Here we give calculated minimum direct gap, effective hole mass and effective electron mass for 9 crystals that contain phosphorus. All values come from r2SCAN+D3(BJ) runs in VASP. Geometries were relaxed with PBEsol before the runs reported here.

| crystal | minimum direct gap (eV) | hole mass (mₑ) | electron mass (mₑ) |
|---|---|---|---|
| Al5As4P (R3m) | 2.56 | 0.31 | 0.3 |
| SiGeP2O (Cc) | 1.54 | 0.67 | 0.4 |
| Ga5As4P (R3m) | 1.15 | 0.15 | 0.1 |
| AlInSbP (P3m1) | 0.45 | 0.22 | 0.1 |
| Al3AsP2 (P3m1) | 2.90 | 0.34 | 0.3 |
| Al2In4As3P3 (Pmm2) | 1.19 | 0.20 | 0.1 |
| Mg4PNCl2 (I-4m2) | 2.44 | 0.90 | 0.3 |
| Al5As3P2 (R3m) | 2.59 | 0.34 | 0.3 |
| Ga2In3P5 (R3m) | 1.03 | 0.20 | 0.1 |

The largest minimum direct gap in the table belongs to Al3AsP2 (2.90 eV), the smallest to AlInSbP (0.45 eV). Broadly, a larger effective electron mass goes with a larger minimum direct gap in this set. Despite an effective electron mass of 0.4 mₑ, larger than the 0.3 mₑ of Al3AsP2, SiGeP2O has a minimum direct gap of 1.54 eV, which is smaller than the 2.90 eV of Al3AsP2. For the 3 crystals that contain indium, the mean minimum direct gap is 0.89 eV, compared with 2.20 eV for all other entries.